# Calculated effective hole mass and band gap of crystals of two elements

For 6 crystals of two elements, we calculated the effective hole mass and band gap with WC as implemented in FLEUR. The crystal structures had been relaxed beforehand with a different method, HSE06.

| crystal | structure | hole mass (mₑ) | band gap (eV) |
|---|---|---|---|
| AlN | wurtzite | 0.709 | 4.2 |
| AlN | rock salt | 0.585 | 4.7 |
| MgSe | zinc blende | 0.492 | 2.5 |
| Mg2C | antifluorite | 0.345 | 0.7 |
| Be2C | antifluorite | 0.298 | 1.1 |
| BeTe | zinc blende | 0.277 | 1.9 |

- There is a tendency for the band gap to be larger where the effective hole mass is larger.
- The tendency does not hold for Mg2C and BeTe. Although Mg2C has a larger effective hole mass, 0.345 mₑ compared with 0.277 mₑ, its band gap of 0.7 eV is smaller than the 1.9 eV of BeTe.
- Across the table, the effective hole mass spans from 0.277 mₑ for BeTe up to 0.709 mₑ for AlN (wurtzite).